The table below lists the net spin moments per atom of 10 crystals that contain magnesium, calculated with r2SCAN in VASP 6.6.1. Each crystal structure had first been relaxed with PBE+U, and these calculations build on that. The mean atomic mass in the table is not a calculated result. It follows directly from the formula.

\begin{tabular}{lrr}
\hline
crystal & mean atomic mass (u) & net moment per atom (μB) \\
\hline
Mg2NiAs2O8 (P2\_1/c) & 29.63 & 0.000 \\
Mg2Ta2MnO8 (C2/c) & 45.65 & 0.000 \\
Sr3MgNi4O8 (Pmmm) & 40.62 & 0.011 \\
Rb3Mg2NiF9 (P6\_3/mmc) & 35.65 & 0.133 \\
MgNi5O8 (F-43m) & 31.84 & 0.143 \\
MgCrCdO4 (Imma) & 36.10 & 0.286 \\
Mg3Cr2O7 (Cmcm) & 24.07 & 0.333 \\
MgCrCoO4 (Pnma) & 28.46 & 0.429 \\
Mg2Cr3O8 (P6\_3mc) & 25.58 & 0.461 \\
Li3MgV8O16 (Cm) & 25.31 & 0.464 \\
\hline
\end{tabular}

In general, where the net spin moment per atom is larger, the mean atomic mass is lower, with some exceptions. MgCrCdO4 does not fit this tendency. Its net spin moment per atom is larger than that of Mg2NiAs2O8 (0.286 μB against 0.000 μB), yet its mean atomic mass is higher (36.10 u against 29.63 u).